## Crystals that contain phosphorus: mean nearest-neighbour distance and density of states near the Fermi level

The table lists mean nearest-neighbour distance and density of states near the Fermi level for 11 crystals that contain phosphorus, calculated with r2SCAN in VASP 6.6.1. Mean atomic masses come from the chemical formulas, not from the calculations.

```json
[
  {"crystal": "Al2In2PN3", "structure": "Pmm2", "mean nearest-neighbour distance (Å)": 2.0492, "mean atomic mass (u)": 44.6, "DOS within 0.2 eV of the Fermi level (states/eV per atom)": 0.1},
  {"crystal": "NbVPC", "structure": "R3m", "mean nearest-neighbour distance (Å)": 2.2226, "mean atomic mass (u)": 46.7, "DOS within 0.2 eV of the Fermi level (states/eV per atom)": 0.6},
  {"crystal": "CaZrPd4P4", "structure": "C2/m", "mean nearest-neighbour distance (Å)": 2.4325, "mean atomic mass (u)": 68.1, "DOS within 0.2 eV of the Fermi level (states/eV per atom)": 0.3},
  {"crystal": "TaVMo2P4", "structure": "Pmm2", "mean nearest-neighbour distance (Å)": 2.4429, "mean atomic mass (u)": 68.5, "DOS within 0.2 eV of the Fermi level (states/eV per atom)": 0.4},
  {"crystal": "Zn3AsP", "structure": "Cmme", "mean nearest-neighbour distance (Å)": 2.4642, "mean atomic mass (u)": 60.4, "DOS within 0.2 eV of the Fermi level (states/eV per atom)": 0.1},
  {"crystal": "Al3Sb2As4P", "structure": "Imm2", "mean nearest-neighbour distance (Å)": 2.5068, "mean atomic mass (u)": 65.5, "DOS within 0.2 eV of the Fermi level (states/eV per atom)": 0.3},
  {"crystal": "Ta2NbMoP4", "structure": "P3m1", "mean nearest-neighbour distance (Å)": 2.5070, "mean atomic mass (u)": 84.3, "DOS within 0.2 eV of the Fermi level (states/eV per atom)": 0.3},
  {"crystal": "LaPd2P2", "structure": "I4/mmm", "mean nearest-neighbour distance (Å)": 2.5390, "mean atomic mass (u)": 82.7, "DOS within 0.2 eV of the Fermi level (states/eV per atom)": 0.3},
  {"crystal": "Cu3PTe4", "structure": "I-42m", "mean nearest-neighbour distance (Å)": 2.5413, "mean atomic mass (u)": 91.5, "DOS within 0.2 eV of the Fermi level (states/eV per atom)": 0.2},
  {"crystal": "BaRh2P2", "structure": "I4/mmm", "mean nearest-neighbour distance (Å)": 2.5528, "mean atomic mass (u)": 81.0, "DOS within 0.2 eV of the Fermi level (states/eV per atom)": 0.7},
  {"crystal": "Zn2PbSbP", "structure": "P4mm", "mean nearest-neighbour distance (Å)": 2.7031, "mean atomic mass (u)": 98.1, "DOS within 0.2 eV of the Fermi level (states/eV per atom)": 0.3}
]
```

Of all entries, Zn2PbSbP reaches the largest mean nearest-neighbour distance, 2.7031 Å, while Al2In2PN3 has the smallest mean nearest-neighbour distance, 2.0492 Å. Sorting by mean nearest-neighbour distance roughly sorts by mean atomic mass as well, with higher mean atomic masses mostly among crystals of larger mean nearest-neighbour distance. An exception: Zn3AsP has a larger mean nearest-neighbour distance than CaZrPd4P4 (2.4642 Å against 2.4325 Å), yet its mean atomic mass is lower (60.4 u against 68.1 u).